Calculations with SevenNet-l3i5 in SevenNet 0.13.0 gave the elastic constant C33, elastic constant C11 and volume per atom of the 10 crystals that contain calcium shown below.

```
crystal    structure  C33 (GPa)  C11 (GPa)  volume per atom (Å³)
Ca3TiAs2C      P-6m2        115         76                 22.82
CaMg2HgS4        R3m        118        105                 20.35
CaAg2P2       I4/mmm        104        100                 19.11
CaRuSeO2      P4/mmm        138        232                 16.28
CaZnO2           R3m        162        129                 15.13
BaCaZr2O6     P4/mmm        306        303                 14.91
CaZrO3          P4mm         78        216                 14.86
CaNb2PbO6     P4/mmm        315        330                 13.62
SrCaCu2O4     P4/mmm        170        251                 12.78
Ca2TiNbO6     P4/mmm        331        266                 12.58
```

At the two ends of the range in volume per atom stand Ca3TiAs2C, with 22.82 Å³, and Ca2TiNbO6, with 12.58 Å³. Where the elastic constant C11 is higher, the volume per atom is mostly smaller. The trend does not hold for BaCaZr2O6 against SrCaCu2O4. Although BaCaZr2O6 has a higher elastic constant C11, 303 GPa compared with 251 GPa, its volume per atom of 14.91 Å³ is larger than the 12.78 Å³ of SrCaCu2O4. The same holds for CaNb2PbO6 relative to Ca2TiNbO6. At 330 GPa, its elastic constant C11 is higher than the 266 GPa of Ca2TiNbO6, yet its volume per atom, 13.62 Å³, is larger than the 12.58 Å³ of Ca2TiNbO6. Averaged over the 7 crystals that contain oxygen, the volume per atom is 14.31 Å³. The remaining crystals average 20.76 Å³. Calculations of this kind do not show whether all of these crystals can be made. Some exist only on paper.